Transverse speed of sound, formation energy and longitudinal speed of sound for a set of crystals that contain fluorine

The table below lists the transverse speed of sound, formation energy and longitudinal speed of sound of 11 crystals that contain fluorine, all of which were calculated with PET-MAD-S 1.6 in UPET.

| crystal | transverse speed of sound (km/s) | formation energy (eV/atom) | longitudinal speed of sound (km/s) |
|---|---|---|---|
| SrZnF4 (Cmc2_1) | 2.474 | −3.43 | 4.87 |
| Cs2IF (P4/mbm) | 1.232 | −2.32 | 2.22 |
| K2ClF (P4/mmm) | 2.532 | −2.50 | 4.45 |
| KTiTlF6 (P3m1) | 1.738 | −3.30 | 3.35 |
| RbKZrF6 (P-3m1) | 2.093 | −3.70 | 3.72 |
| SnPb3F8 (Pm-3m) | 1.809 | −2.52 | 3.84 |
| Cs2PtClF5 (I4mm) | 1.262 | −2.26 | 2.28 |
| LuYF6 (P2/m) | 2.709 | −4.40 | 5.04 |
| CsHgF3 (cubic perovskite) | 1.627 | −2.23 | 3.48 |
| CsKF2 (P4/mmm) | 1.752 | −2.86 | 3.32 |
| Cs3RbF4 (Pm-3m) | 1.639 | −2.87 | 3.04 |

In most cases, the crystals whose transverse speed of sound is higher are those whose formation energy is lower. The comparison between K2ClF and KTiTlF6 runs the other way. Although the transverse speed of sound of K2ClF is higher, at 2.532 km/s against 1.738 km/s, its formation energy is higher, at −2.50 eV/atom against −3.30 eV/atom.

The mean formation energy of the 5 crystals that contain caesium is −2.51 eV/atom. The crystals that remain have a mean formation energy of −3.31 eV/atom. The highest formation energy in the table belongs to CsHgF3 (−2.23 eV/atom), and the lowest to LuYF6 (−4.40 eV/atom).